Table of maximum gap near the Fermi level and substitution energy for fluorine-doped crystals that contain oxygen

Calculations with PBE in GPAW 26.7.0 give the maximum gap near the Fermi level and substitution energy of the 11 fluorine-doped crystals that contain oxygen listed below.

```
crystal    crystal structure                     defect  max. gap near the Fermi level (eV)  substitution energy (eV)
SiO2                  P3_121  F-doped, cell of 27 atoms                                3.13                       2.8
SnSiO4                  Cmmm  F-doped, cell of 24 atoms                                1.00                       1.3
MnO                     R-3m  F-doped, cell of 28 atoms                                0.57                       0.8
GeO2                P4_2/mnm  F-doped, cell of 24 atoms                                0.60                       0.6
HfSnO4                  Cmmm  F-doped, cell of 24 atoms                                1.97                       0.5
SrGePbO4          P2_12_12_1  F-doped, cell of 28 atoms                                1.40                       0.3
HfTiO4                 I-4m2  F-doped, cell of 30 atoms                                2.65                       0.2
Ba2LaNbO6               C2/m  F-doped, cell of 30 atoms                                3.31                       0.1
TaNbO5                  P2/m  F-doped, cell of 28 atoms                                1.96                      −0.1
BaSrTi2O6               P4mm  F-doped, cell of 40 atoms                                1.88                      −0.6
W3MoO12                 Amm2  F-doped, cell of 32 atoms                                0.46                      −1.0
```

For these crystals, the maximum gap near the Fermi level and the substitution energy appear unrelated. The substitution energy ranges from −1.0 eV for F-doped W3MoO12 to 2.8 eV for F-doped SiO2.